In a series of Quantum ESPRESSO calculations with RPBE, the densities of states near the Fermi level were determined for 8 crystals of space group P4mm, and the table summarizes the outcome. Before these calculations, the crystal structures had been relaxed with PBEsol. The mean atomic mass listed for each crystal follows from its formula alone and does not come from the calculations.

| crystal | DOS within 0.2 eV of the Fermi level (states/eV per atom) | mean atomic mass (u) |
|---|---|---|
| ReMoO6 | 0.169 | 47 |
| ScTaGe2Te2 | 0.265 | 104 |
| MnAlCoNi | 0.458 | 50 |
| ScGe2SbTe2 | 0.477 | 95 |
| CoNiCu2 | 0.693 | 61 |
| Fe2Co3Pt3 | 0.766 | 109 |
| NiCu2Ir | 1.049 | 95 |
| Co3Au3Ru2 | 1.081 | 121 |

The density of states near the Fermi level of Co3Au3Ru2, 1.081 states/eV per atom, is the highest in the set, whereas that of ReMoO6, 0.169 states/eV per atom, is the lowest. As a rule, though not without exceptions, the crystals with a higher mean atomic mass are also those with a higher density of states near the Fermi level. Not all crystals follow the trend, as ScTaGe2Te2 and CoNiCu2 show. The mean atomic mass is higher for ScTaGe2Te2 (104 u versus 61 u), but the density of states near the Fermi level of ScTaGe2Te2, 0.265 states/eV per atom, is lower than that of CoNiCu2, 0.693 states/eV per atom.